### Band gap, ionisation energy and electron affinity computed for films that contain germanium

This table contains calculated values of band gap, ionisation energy and electron affinity for 7 films that contain germanium. The calculations used PBEsol+D3(BJ) and were carried out in GPAW 26.7.0. Structures used in these calculations had been relaxed with r2SCAN.

```
crystal,crystal structure,film,band gap (eV),ionisation energy (eV),electron affinity (eV)
GePb2C(11-20),R3m,4.0 Å,0.5,4.5,3.987
Mg2Ge(111),antifluorite,11.0 Å,0.5,3.3,2.870
Ge2SnN4(010),P2_1/m,8.0 Å,0.3,5.8,5.542
Ge3Sn(11-20),P3m1,"8.3 Å, H-capped",1.1,4.6,3.504
GeO2(100),rutile,6.6 Å,2.4,8.3,5.941
CdGeAs2(110),I-42d,8.4 Å,0.6,5.0,4.336
Ge2Sn(100),C2/m,"6.3 Å, H-capped",0.9,4.5,3.647
```

Of all entries, GeO2(100) has the highest ionisation energy, 8.3 eV, and Mg2Ge(111) the lowest, 3.3 eV. The data show a tendency for a higher ionisation energy to go with a larger electron affinity. The tendency does not hold for Ge3Sn(11-20) compared with GePb2C(11-20). Although the ionisation energy of Ge3Sn(11-20) is higher (4.6 eV against 4.5 eV), its electron affinity, 3.504 eV, is smaller than the 3.987 eV of GePb2C(11-20).